Crystals of space group Imm2: longitudinal speed of sound and minimum optical phonon frequency

This entry covers 14 crystals of space group Imm2. Their longitudinal speed of sound and minimum optical phonon frequency were calculated with MACE-MPA-0, using MACE. The column of mean atomic mass comes from the formula, not from the calculations.

```
crystal     mean atomic mass (u)  longitudinal speed of sound (km/s)  min. optical phonon at Γ (cm⁻¹)
Mg2Hg3Te5                    129                                 3.0                             24.1
GaIn2BiSb2                   125                                 3.2                             36.4
HfTaWC3                       97                                 6.6                             56.4
HfTiPb2O6                     74                                 4.5                             38.5
AlGaInAs3                     73                                 4.5                             62.6
Zn5TeSe2S2                    68                                 4.3                             41.1
HfTaNb2Si8                    64                                 6.5                             83.1
Si4Ge4PbC                     62                                 4.7                             41.2
Hf2Ti3C2N3                    57                                 7.7                            116.1
HfTi2WO8                      49                                 6.5                             50.9
Al3As2P                       44                                 6.6                            103.4
NbVN2                         43                                 8.3                            201.1
LaYAl2O6                      38                                 7.6                             49.9
Zr3Si3N8                      34                                 6.9                             77.7
```

The longitudinal speed of sound ranges from 3.0 km/s for Mg2Hg3Te5 to 8.3 km/s for NbVN2. Sorting by longitudinal speed of sound roughly sorts by minimum optical phonon frequency in the same direction. The match is not exact.

LaYAl2O6 has a higher longitudinal speed of sound than HfTaNb2Si8, at 7.6 km/s against 6.5 km/s. Yet its minimum optical phonon frequency is lower, at 49.9 cm⁻¹ against 83.1 cm⁻¹. Split the table into the 3 crystals that contain nitrogen and the rest. The mean longitudinal speed of sound is 7.6 km/s for the first group and 5.3 km/s for the second.